### Data on maximum gap near the Fermi level and defect formation energy for point defects in crystals that contain sulfur

Listed below are 6 point defects in crystals that contain sulfur with their maximum gap near the Fermi level and defect formation energy, as obtained from PBE+D3(BJ) calculations in VASP 6.6.1.

```
crystal	crystal structure	defect	max. gap near the Fermi level (eV)	defect formation energy (eV)
HfS2	CdI2 type	Li interstitial, cell of 28 atoms	0.919	-1.8
GaInS2	R3m	In-on-Ga antisite, cell of 28 atoms	1.024	0.1
WMoS4	Pm	W-on-Mo antisite, cell of 36 atoms	0.933	0.2
Sb2S3	R-3m	Sb vacancy, +1.5% biaxial strain in the (0001) plane, cell of 34 atoms	0.511	1.2
W2Mo2Se7S	P3m1	S interstitial, cell of 37 atoms	0.321	1.5
HfSeS	P2/m	Se-on-Hf antisite (next to 4 S and 2 Se), −3% biaxial strain in the (100) plane, cell of 24 atoms	0.240	5.5
```

Where the maximum gap near the Fermi level is larger, the defect formation energy is mostly lower. The tendency does not hold in every case. Compare the In-on-Ga antisite in GaInS2 and the Li interstitial in HfS2: the former has the larger maximum gap near the Fermi level (1.024 eV against 0.919 eV), but its defect formation energy is higher (0.1 eV against -1.8 eV).